For 9 crystals that contain nitrogen we calculated the effective electron mass and minimum direct gap with PBEsol, using VASP, and the results are collected in the following table. Unlike the other columns, the mean atomic mass is not calculated here but taken from the formula.

```
crystal           electron mass (mₑ)  mean atomic mass (u)  minimum direct gap (eV)
YAl2Ga2InN6 (Cm)                 0.3                 40.10                     1.66
Y2Ga5N7 (R-3m)                   0.3                 44.61                     1.16
Ga4InN5 (I-4m2)                  0.1                 46.37                     0.99
BaSrBrN (R3m)                    0.6                 79.72                     1.49
AlN (NiAs type)                  0.4                 20.49                     5.08
AlN (Pa-3)                       0.2                 20.49                     2.20
LaTaN2O (Fmmm)                   0.3                 72.77                     0.78
Y4AlInN6 (P3m1)                  0.3                 48.46                     1.44
MgSiN2 (Pna2_1)                  0.4                 20.10                     4.48
```

The largest minimum direct gap belongs to AlN (NiAs type) (5.08 eV). The smallest minimum direct gap belongs to LaTaN2O (0.78 eV). On the whole, the minimum direct gap goes down as the mean atomic mass goes up: where the mean atomic mass is higher, the minimum direct gap tends to be smaller.

Not every pair fits. BaSrBrN has a mean atomic mass of 79.72 u and Ga4InN5 one of 46.37 u, so the mean atomic mass of BaSrBrN is higher, but the minimum direct gap of BaSrBrN is larger: 1.49 eV, compared with 0.99 eV for Ga4InN5. A similar mean atomic mass does not mean a similar minimum direct gap: AlN (Pa-3) has 20.49 u and MgSiN2 has 20.10 u, but their minimum direct gaps are 2.20 eV and 4.48 eV.